Energy above the bulk and layer spacing in a set of sheets that contain oxygen

Listed below are 7 sheets that contain oxygen together with their energy above the bulk and layer spacing, as obtained from calculations with r2SCAN+D3(BJ)-ATM in the unnamed code.

| crystal | form | energy above the bulk (J/m²) | layer spacing (Å) |
|---|---|---|---|
| CdMoTeO6 | 2 layers | 0.485 | 9.0522 |
| NbBr2O | 2 layers | 0.204 | 6.8204 |
| Sn2O3 | 2 layers | 0.295 | 6.6786 |
| ZnSn3O4 | 2 layers | 0.368 | 4.8315 |
| MgZnH4O4 | 3 layers | 0.572 | 4.5937 |
| ZnH2O2 | 4 layers | 0.573 | 4.5565 |
| CuSnO2 | 2 layers | 0.270 | 4.5404 |

For the crystals considered here, the layer spacing and the energy above the bulk vary largely independently of each other.